Table of computed band gap, ionisation energy and electron affinity for films with (11-20) faces

The table lists the band gap, ionisation energy and electron affinity of 10 films with (11-20) faces. We calculate all values with BLYP in SIESTA. All calculations use structures that we first relax with PBEsol.

| crystal | crystal structure | film | band gap (eV) | ionisation energy (eV) | electron affinity (eV) |
|---|---|---|---|---|---|
| RhF3(11-20) | R-3c | 4.9 Å | 0.280 | 6.737 | 6.457 |
| Li2NbBiO6(11-20) | R-3 | 7.8 Å | 0.994 | 6.801 | 5.807 |
| ScInO3(11-20) | R3c | 10.8 Å | 2.150 | 6.236 | 4.086 |
| GaInAs2(11-20) | P3m1 | 6.2 Å | 0.887 | 4.891 | 4.004 |
| MgCdSeS(11-20) | P3m1 | 8.3 Å | 2.551 | 6.044 | 3.493 |
| Al4C3(11-20) | R-3m | 8.3 Å | 1.035 | 4.319 | 3.284 |
| Ga3SbAsP(11-20) | P3m1 | 4.1 Å | 1.478 | 4.737 | 3.258 |
| ScAlN2(11-20) | R-3m | 9.1 Å | 0.965 | 3.336 | 2.371 |
| ZnTe(11-20) | wurtzite | 4.3 Å | 3.159 | 5.225 | 2.066 |
| LuYO3(11-20) | P3m1 | 3.6 Å | 3.062 | 4.274 | 1.213 |

The electron affinity and the ionisation energy follow a common trend: where the electron affinity is larger, the ionisation energy is usually higher too. The trend does not hold for Al4C3(11-20) and ZnTe(11-20). Although the electron affinity of Al4C3(11-20) is larger (3.284 eV against 2.066 eV), its ionisation energy is lower (4.319 eV against 5.225 eV). The table spans ionisation energy values between 3.336 eV, for ScAlN2(11-20), and 6.801 eV, for Li2NbBiO6(11-20).